## Lattice parameter a, elastic constant C44 and minimum optical phonon frequency calculated for crystals of space group P3m1

For 13 crystals of space group P3m1, the lattice parameter a, elastic constant C44 and minimum optical phonon frequency were calculated with Stillinger-Weber, using LAMMPS. The results are given in the table below.

\begin{tabular}{lrrr}
\hline
crystal & a (Å) & C44 (GPa) & min. optical phonon at Γ (cm⁻¹) \\
\hline
Hg8Te2Se3S3 & 4.289 & 17.0 & 16.44 \\
Hg6Te2SeS3 & 4.283 & 17.0 & 21.28 \\
Zn2CdHg3Se6 & 4.191 & 18.1 & 22.85 \\
ZnCd7Se8 & 4.245 & 27.0 & 24.69 \\
Zn6Hg2SeS7 & 3.942 & 23.9 & 25.02 \\
Zn3Cd2HgSe6 & 4.145 & 21.6 & 29.42 \\
CdHg2Te3 & 4.573 & 14.5 & 33.35 \\
ZnCd2HgSe4 & 4.215 & 22.5 & 39.93 \\
Zn2Cd4TeS5 & 4.114 & 32.8 & 40.67 \\
Zn3CdTe3Se & 4.288 & 21.3 & 40.76 \\
Zn2Cd2Te3Se & 4.355 & 21.9 & 41.19 \\
Zn2CdTe2Se & 4.278 & 23.8 & 50.48 \\
ZnCdTe2 & 4.448 & 16.6 & 54.03 \\
\hline
\end{tabular}

In most cases, a higher elastic constant C44 goes together with a smaller lattice parameter a. One exception: ZnCd7Se8 has a higher elastic constant C44 than Zn3Cd2HgSe6 (27.0 GPa against 21.6 GPa), while the lattice parameter a of ZnCd7Se8 is larger (4.245 Å against 4.145 Å).